# Results for crystals of space group Amm2: formation energy, band gap and mean nearest-neighbour distance

For 8 crystals of space group Amm2, the formation energy, band gap and mean nearest-neighbour distance were calculated with LDA. The calculations were performed with CP2K 2026.2, and the results are collected in the table. The mean atomic mass depends only on the chemical formula and is therefore not a result of the calculations.

```
crystal    formation energy (eV/atom)  band gap (eV)  mean atomic mass (u)  mean nearest-neighbour distance (Å)
AlB5P3N3                        -0.25           0.41                  18.0                                 1.60
GaB5P3N3                        -0.19           0.40                  21.6                                 1.61
InB5P3N3                         0.01           0.30                  25.3                                 1.63
Si4Ge3C                          0.26           0.00                  42.8                                 2.14
AlB5As6                          0.50           0.00                  44.2                                 1.96
InB5As6                          0.62           0.00                  51.5                                 1.98
Al5In3As8                       -0.38           0.98                  67.4                                 2.47
Ga4SbAs3                        -0.25           0.00                  78.2                                 2.46
```

The band gap decreases steadily in the series AlB5P3N3 0.41 eV, GaB5P3N3 0.40 eV, InB5P3N3 0.30 eV, where a single element is replaced by successively heavier members of its group. The band gaps and formation energies in the table are broadly anticorrelated: crystals with a larger band gap mostly show a lower formation energy.

Counter to this tendency, the formation energy of InB5P3N3 (0.01 eV/atom) is higher than that of Ga4SbAs3 (-0.25 eV/atom), even though the band gap of InB5P3N3 is larger (0.30 eV vs 0.00 eV). Averaged over the 3 crystals that contain aluminium, the band gap is 0.46 eV. For the other crystals, the average is 0.14 eV. It is known that LDA usually gives band gaps smaller than those measured.